For 9 point defects in crystals that contain scandium, gap between filled and empty levels and maximum atomic spin moment were calculated with r2SCAN in VASP 6.6.1. The table sums up what came out. Before these calculations, the structures were relaxed with a different method, PBEsol.

| crystal | crystal structure | defect | gap between filled and empty levels (eV) | max. spin moment of an atom (μB) |
|---|---|---|---|---|
| Sc2O3 | P-3m1 | 5.56% N | 0.88 | 0.53 |
| YScAl4N6 | Cm | Al vacancy (site 2 of 2), cell of 35 atoms | 0.63 | 0.52 |
| Sc2SnPbO6 | R3 | Ti-doped, cell of 30 atoms | 0.59 | 0.39 |
| Sc2AlGaO6 | R3 | Pb-doped, cell of 40 atoms | 0.45 | 0.21 |
| LaScO3 | Pnma | 25% Ti | 0.45 | 0.75 |
| ScAlO3 | R3c | 25% Pb | 0.37 | 0.25 |
| NaScO2 | R-3m | Pb-doped, cell of 28 atoms | 0.34 | 0.25 |
| ScGa2InO6 | R3 | Pb-doped, cell of 40 atoms | 0.28 | 0.21 |
| ScInCS | P3m1 | In vacancy, cell of 35 atoms | 0.00 | 0.12 |

LaScO3 with 25% Ti comes out on top for maximum atomic spin moment with 0.75 μB, while the In vacancy in ScInCS sits at the bottom with 0.12 μB. In most cases a larger maximum atomic spin moment goes along with a larger gap between filled and empty levels. Compare LaScO3 with 25% Ti with the Al vacancy in YScAl4N6: LaScO3 with 25% Ti has the larger maximum atomic spin moment, 0.75 μB against 0.52 μB, and still its gap between filled and empty levels is smaller, 0.45 eV against 0.63 eV.